Shear modulus, transverse speed of sound, electronic permittivity and formation energy calculated for crystals that contain potassium

The shear modulus, transverse speed of sound, electronic permittivity and formation energy of 8 crystals that contain potassium are listed in the table below. All values were calculated at the PBEsol level with the unnamed code.

```
crystal      structure  shear modulus (GPa)  transverse speed of sound (km/s)  electronic relative permittivity  formation energy (eV/atom)
Cs3KF4           Pm-3m                11.60                              1.65                             2.329                      -2.644
Rb2KTaNb2O9       P3m1                35.28                              2.41                             5.479                      -2.596
KNaNb2O6           R3m                28.85                              2.52                             5.445                      -2.570
Rb2KNb3O9         P3m1                36.39                              2.62                             5.412                      -2.555
Cs3KI2Cl2       I4/mmm                 5.46                              1.28                             2.647                      -1.791
KMg2InS4         I-42m                11.84                              2.06                             4.670                      -1.113
KInS2           I4/mcm                15.34                              2.05                             5.149                      -0.950
K2AlInTe4        I-42m                12.29                              1.62                             7.354                      -0.718
```

Among the crystals considered, Rb2KNb3O9 has the highest shear modulus, at 36.39 GPa, while the lowest shear modulus, 5.46 GPa, is obtained for Cs3KI2Cl2. In most cases, the shear modulus is higher where the transverse speed of sound is higher. This tendency does not hold for Cs3KF4 and K2AlInTe4. Although Cs3KF4 has the higher transverse speed of sound of the two (1.65 km/s against 1.62 km/s), its shear modulus, 11.60 GPa, is lower than that of K2AlInTe4, 12.29 GPa. The 3 crystals that contain niobium have a mean shear modulus of 33.51 GPa, compared with 11.31 GPa for the others.